We calculated the lattice parameter c and transverse speed of sound of 12 crystals with the wurtzite structure. The method was CHGNet 0.3.0, and the program was the chgnet package. The results fill the table below.

```json
[
  {"crystal": "AlP", "c (Å)": 6.372, "transverse speed of sound (km/s)": 1.90},
  {"crystal": "ZnSe", "c (Å)": 6.709, "transverse speed of sound (km/s)": 1.86},
  {"crystal": "AlSb", "c (Å)": 7.281, "transverse speed of sound (km/s)": 1.39},
  {"crystal": "CdO", "c (Å)": 5.884, "transverse speed of sound (km/s)": 1.59},
  {"crystal": "MgS", "c (Å)": 6.527, "transverse speed of sound (km/s)": 2.61},
  {"crystal": "GaAs", "c (Å)": 6.735, "transverse speed of sound (km/s)": 1.03},
  {"crystal": "ZnS", "c (Å)": 6.324, "transverse speed of sound (km/s)": 2.37},
  {"crystal": "InAs", "c (Å)": 7.246, "transverse speed of sound (km/s)": 0.99},
  {"crystal": "GaN", "c (Å)": 5.207, "transverse speed of sound (km/s)": 3.28},
  {"crystal": "InN", "c (Å)": 5.798, "transverse speed of sound (km/s)": 2.11},
  {"crystal": "ZnO", "c (Å)": 5.283, "transverse speed of sound (km/s)": 2.45},
  {"crystal": "WN", "c (Å)": 6.550, "transverse speed of sound (km/s)": 1.66}
]
```

Crystals with a higher transverse speed of sound mostly have a smaller lattice parameter c. The rule is not strict, though. Not every crystal fits. MgS has a higher transverse speed of sound than CdO, 2.61 km/s against 1.59 km/s. Yet its lattice parameter c is larger, 6.527 Å against 5.884 Å. 3 crystals in the table contain nitrogen. Their mean lattice parameter c is 5.852 Å. For the rest, it is 6.485 Å.